The following table gives the electron affinity, ionisation energy and band gap for 7 films that contain barium. These values come from PBE0@PBE calculations carried out in GPAW 26.7.0. The geometries entering these calculations had been relaxed with PBE.

| crystal | crystal structure | film | electron affinity (eV) | ionisation energy (eV) | band gap (eV) |
|---|---|---|---|---|---|
| BaMg2P2(11-20) | P-3m1 | 8.8 Å | 2.0 | 4.864 | 2.9 |
| BaGa2As2(010) | P2_1/c | 10.1 Å | 3.0 | 4.676 | 1.7 |
| BaCl2(111) | fluorite | 8.5 Å | 1.2 | 8.480 | 7.3 |
| BaBrCl(100) | P4/nmm | 12.3 Å | 1.8 | 8.558 | 6.7 |
| BaSb2O6(11-20) | P-31m | 10.8 Å | 4.1 | 8.749 | 4.6 |
| Ba4In2Te2S5(100) | P4/mbm | 4.2 Å | 2.3 | 5.534 | 3.2 |
| BaLaGaO4(100) | I4mm | 9.9 Å | 1.7 | 5.926 | 4.2 |

Where the ionisation energy is higher, the band gap is usually larger too. BaSb2O6(11-20) departs from this trend. Its ionisation energy is higher than that of BaCl2(111) (8.749 eV against 8.480 eV), yet its band gap is smaller (4.6 eV against 7.3 eV). The band gap spans from 1.7 eV for BaGa2As2(010) to 7.3 eV for BaCl2(111).